# Crystals of the CsCl type: density, lattice parameter a and Fermi velocity

We calculated density, lattice parameter a and Fermi velocity for 8 crystals of the CsCl type with revTPSS, using VASP. The table gives the results. Mean atomic masses follow from the chemical formulas and are not results of the calculations.

```
crystal  density (g/cm³)  a (Å)  mean atomic mass (u)  mean Fermi velocity (×10⁵ m/s)
FeNi                 8.6   2.81                    57                             2.7
AlCo                 6.3   2.82                    43                             2.9
FePd                 9.9   3.01                    81                             3.0
FePt                15.1   3.02                   125                             3.4
MnPd                 9.2   3.08                    81                             6.5
ZnAg                 9.7   3.09                    87                            14.2
ZrRh                 9.3   3.26                    97                             5.6
LaCd                 7.2   3.88                   126                             3.3
```

- The largest lattice parameter a is found for LaCd and the smallest lattice parameter a for FeNi, at 3.88 Å and 2.81 Å.
- Crystals with a higher mean atomic mass mostly have a larger lattice parameter a.
- An exception: the mean atomic mass of FePt is higher than that of ZnAg (125 u against 87 u), whereas its lattice parameter a is smaller (3.02 Å against 3.09 Å).
- Replacing one element by the next in its group raises the lattice parameter a each time: FeNi 2.81 Å, FePd 3.01 Å, FePt 3.02 Å.